The change in volume per atom, distance to the site's neighbours and substitution energy of point defects in crystals that contain iron

This table collects calculated values of change in volume per atom, distance to the site's neighbours and substitution energy for 17 point defects in crystals that contain iron. The calculations used MACE-MPA-0 as implemented in MACE.

| crystal | crystal structure | defect | change in volume (%) | mean distance to neighbours (Å) | substitution energy (eV) |
|---|---|---|---|---|---|
| VFeRu2 | Heusler | Ta-doped, cell of 32 atoms | 1.286 | 2.65 | −0.14 |
| FeCo2Ge | Heusler | Au-doped, cell of 32 atoms | 2.371 | 2.62 | 1.82 |
| NbFeSb | half-Heusler | Zr-doped, cell of 24 atoms | 1.158 | 2.61 | −0.49 |
| GaFe3 | Cu3Au type | Al-doped, −0.75% biaxial strain in the (001) plane, cell of 32 atoms | −0.315 | 2.58 | −0.31 |
| FeNi2 | I4/mmm | Pt-doped, cell of 27 atoms | 1.675 | 2.56 | −0.17 |
| NbAlFe2 | Heusler | W-doped, cell of 32 atoms | −0.650 | 2.54 | 0.80 |
| FeCo | CsCl type | Ru-doped, cell of 32 atoms | 0.847 | 2.52 | 0.77 |
| FeCo2Si | Heusler | Ru-doped, cell of 32 atoms | 0.888 | 2.51 | 1.60 |
| Fe2CoGe | F-43m | Al-doped, cell of 32 atoms | −0.103 | 2.50 | −0.70 |
| KFeTe2 | C2/c | Ni-doped, +3% biaxial strain in the (010) plane, cell of 32 atoms | −0.761 | 2.49 | −0.07 |
| FeAs2 | Pnnm | Ir-doped, cell of 24 atoms | 2.370 | 2.47 | −0.37 |
| Fe11Si5 | Pm-3m | Ni-doped, cell of 32 atoms | 0.133 | 2.44 | 0.00 |
| BaFeCoAs2 | I-4m2 | Ni-doped, cell of 25 atoms | 0.493 | 2.38 | −0.30 |
| TiFe4Si3 | P4/mmm | N-doped, cell of 32 atoms | 0.966 | 2.32 | 2.63 |
| FeCoNi2B4 | Pm | Al-doped, cell of 32 atoms | 1.246 | 2.24 | 0.85 |
| CsFe2As2 | I4/mmm | Si-doped, cell of 25 atoms | 0.379 | 2.23 | 0.72 |
| FeB4 | Pnnm | Co-doped, cell of 40 atoms | 0.270 | 2.14 | 0.30 |

The substitution energy does not follow the distance to the site's neighbours in any evident way.

The defects are neutral. Their energies refer to atoms exchanged with the pure elements.